This table collects calculated band gap, density and volume per atom for 15 crystals of three elements. The calculations used r2SCAN+D3(BJ) and were carried out in GPAW 26.7.0. The column for mean atomic mass is derived from the formula of each crystal and involves no calculation.

```
crystal           band gap (eV)  mean atomic mass (u)  density (g/cm³)  volume per atom (Å³)
CdH2O2 (P-3m1)             2.28                 29.28              5.0                  9.74
CuAu2Ge3 (P-3m1)           0.00                112.56             10.5                 17.81
W2SeS3 (P3m1)              0.98                 90.47              8.1                 18.55
TaNbS4 (P-6m2)             0.00                 67.02              5.7                 19.54
SiSeS (P3m1)               1.00                 46.37              3.9                 19.80
LiPSe2 (Cc)                0.96                 48.96              3.9                 20.95
Ga2SeS (P-6m2)             1.65                 62.62              4.5                 23.15
Zn4TeSe3 (Amm2)            1.38                 78.25              5.5                 23.55
Al3SbAs2 (I-4m2)           1.50                 58.76              4.0                 24.64
ZrTiTe4 (P2/m)             0.00                108.25              6.3                 28.58
CsRbH2 (P4/mmm)            2.44                 55.10              3.2                 28.99
GaInSb2 (P3m1)             0.00                107.02              5.7                 31.28
TiPbBr6 (P312)             1.61                 91.81              4.6                 33.03
Cd2BiCl (R3m)              0.00                117.31              5.8                 33.65
Mg2SbI (R3m)               0.73                 74.32              3.5                 35.41
```

There is an inverse tendency: where the band gap is larger, the mean atomic mass is usually lower. One exception is TiPbBr6 compared with LiPSe2. Its band gap of 1.61 eV exceeds the 0.96 eV of LiPSe2, while its mean atomic mass of 91.81 u is higher than the 48.96 u of LiPSe2.